## Point defects in crystals that contain iron: maximum shift of a host atom and outward shift of the neighbours

The data cover 8 point defects in crystals that contain iron. For each one the table gives the maximum shift of a host atom and outward shift of the neighbours. We calculated them with EAM, using LAMMPS.

| crystal | crystal structure | defect | max. shift of a host atom (Å) | mean outward shift of neighbours (Å) |
|---|---|---|---|---|
| TaFe2 | cubic Laves | Fe vacancy, cell of 23 atoms | 0.131 | -0.11 |
| Fe3Ni | Fm-3m | Fe vacancy (next to 4 Fe and 4 Ni), cell of 31 atoms | 0.103 | -0.08 |
| Fe7Co | Im-3m | Fe vacancy (next to 8 Fe), cell of 31 atoms | 0.053 | -0.05 |
| Fe4CoNi2Pd | Amm2 | Fe-on-Pd antisite, cell of 32 atoms | 0.044 | -0.04 |
| Fe2Ni3Pt3 | Pmm2 | Fe vacancy (site 2 of 2), cell of 31 atoms | 0.223 | -0.04 |
| Fe6PdPt | P4/mmm | Fe vacancy (next to 8 Fe and 4 Pd), cell of 31 atoms | 0.094 | -0.02 |
| FeNi | Fmmm | Ni-on-Fe antisite (next to 6 Fe and 6 Ni), cell of 32 atoms | 0.026 | 0.00 |
| FeCo3 | P4/mmm | Co-on-Fe antisite, cell of 32 atoms | 0.003 | 0.00 |

- The maximum shift of a host atom is largest for the Fe vacancy in Fe2Ni3Pt3 and smallest for the Co-on-Fe antisite in FeCo3. The values are 0.223 Å and 0.003 Å.
- Sorting by maximum shift of a host atom roughly reverses the order by outward shift of the neighbours. Crystals with a larger maximum shift of a host atom mostly have a smaller outward shift of the neighbours.
- Compare the Fe vacancy in Fe2Ni3Pt3 and the Fe vacancy in Fe3Ni. The Fe vacancy in Fe2Ni3Pt3 has the larger maximum shift of a host atom, 0.223 Å against 0.103 Å. But its outward shift of the neighbours is larger, -0.04 Å against -0.08 Å.